For 11 crystals of space group P-3m1, the shear modulus, maximum zone-centre phonon frequency without LO shift, transverse speed of sound and elastic constant C13 were calculated with MACE-MPA-0 in MACE 0.3.16 and collected in the table below.

| crystal | shear modulus (GPa) | max. phonon at Γ, no LO shift (cm⁻¹) | transverse speed of sound (km/s) | C13 (GPa) |
|---|---|---|---|---|
| ZnNiBi2 | 27.81 | 160.8 | 1.666 | 45.3 |
| MgHfIn2O6 | 42.86 | 582.1 | 2.520 | 126.6 |
| Co2NiCu3 | 65.31 | 248.2 | 2.705 | 80.4 |
| Y2O3 | 46.84 | 468.8 | 2.943 | 102.0 |
| AlGaAg2O4 | 61.74 | 656.5 | 3.081 | 67.1 |
| MnFe3Co2 | 85.85 | 254.9 | 3.237 | 72.8 |
| Li2SnN2 | 68.76 | 513.5 | 3.653 | 47.2 |
| Zr3HfCr2N6 | 108.06 | 456.0 | 3.723 | 129.7 |
| Ba3HfTi2O9 | 98.87 | 744.7 | 3.835 | 92.1 |
| Al2GaInO6 | 89.24 | 703.8 | 4.114 | 119.0 |
| Ca2MgO3 | 75.30 | 545.4 | 4.737 | 55.8 |

In most pairs of crystals, the one with the higher shear modulus also had the higher transverse speed of sound. An example that did not follow was Zr3HfCr2N6 against Ca2MgO3. The shear modulus was 108.06 GPa for Zr3HfCr2N6 and 75.30 GPa for Ca2MgO3, yet the transverse speed of sound of Zr3HfCr2N6 (3.723 km/s) was lower than that of Ca2MgO3 (4.737 km/s). At the two ends of the range of shear modulus stood Zr3HfCr2N6 with 108.06 GPa and ZnNiBi2 with 27.81 GPa.